**The density, elastic constant C11 and bulk modulus of crystals of space group I4/mmm that contain oxygen**

The following table summarises calculated density, elastic constant C11 and bulk modulus for 11 crystals of space group I4/mmm that contain oxygen, obtained with SevenNet-0 in SevenNet.

```
crystal     density (g/cm³)  C11 (GPa)  bulk modulus (GPa)
LiAgO                   5.2      83.03                49.5
Ca2ZnCl2O2              3.5     141.98                62.7
Ca2PdCl2O2              3.9     139.32                65.2
Ba4PbO5                 6.5     103.27                65.3
Ba2NbO4                 6.1     146.27                82.9
Ba3Zr2O7                5.9     228.29               115.7
CaSc2CO2                3.1     157.05               116.4
CaLa2Cu2O6              6.2     240.49               127.0
La2Cu2PbO6              7.7     216.62               128.3
CaZn2O3                 5.3     196.49               133.7
Mg5Cd2O7                4.9     259.65               154.3
```

The bulk modulus and the elastic constant C11 broadly rise together. Where the bulk modulus is higher, the elastic constant C11 is usually higher too. Comparing Ba4PbO5 with Ca2ZnCl2O2 shows a departure from the tendency: Ba4PbO5 has the higher bulk modulus (65.3 GPa versus 62.7 GPa) but the lower elastic constant C11 (103.27 GPa versus 141.98 GPa).